Listed below are the volume per atom and shear modulus of 10 crystals of space group Pm-3m, as calculated with PBEsol in CP2K.

```
crystal   volume per atom (Å³)  shear modulus (GPa)
Bi                       34.78                17.50
Rb3AgCl4                 31.55                 9.50
Pb4Se3S                  29.04                29.57
Pb4SeS3                  27.67                30.88
RbAg3Cl4                 23.92                10.42
Y4PSe3                   22.90                48.01
Ca3SnO                   22.38                48.81
Ca4S3O                   20.94                46.83
Y4PS3                    20.77                60.31
LaB6                     10.19               127.28
```

The shear modulus is highest for LaB6 (127.28 GPa) and lowest for Rb3AgCl4 (9.50 GPa). An inverse relation between shear modulus and volume per atom is seen: the crystals with a higher shear modulus mostly show a smaller volume per atom. Counter to the trend, Pb4Se3S shows a volume per atom of 29.04 Å³, which is larger than the 23.92 Å³ found for RbAg3Cl4, even though Pb4Se3S has the higher shear modulus (29.57 GPa against 10.42 GPa).